The density, lattice parameter a and band gap of 6 crystals of space group Pnma that contain sulfur were calculated with PBEsol by means of SIESTA. The values are reported in the table below. The mean atomic mass given in the table is not a result of the calculations but follows directly from the formula.

| crystal | density (g/cm³) | mean atomic mass (u) | a (Å) | band gap (eV) |
|---|---|---|---|---|
| KNaS | 2.10 | 31.38 | 7.74 | 2.55 |
| CsCSN | 3.15 | 47.75 | 7.84 | 4.06 |
| CsSO2F | 3.43 | 43.19 | 9.13 | 4.20 |
| CuAsS | 4.87 | 56.84 | 11.31 | 0.00 |
| InS | 5.24 | 73.44 | 9.24 | 0.00 |
| TaCuS3 | 5.93 | 68.14 | 9.37 | 0.37 |

The band gap tends to be smaller where the mean atomic mass is higher. An exception is provided by CsCSN and KNaS. The mean atomic mass is higher for CsCSN, at 47.75 u compared with 31.38 u, yet the band gap of CsCSN is larger, at 4.06 eV compared with 2.55 eV. With PBEsol, band gaps are usually obtained smaller than the measured values.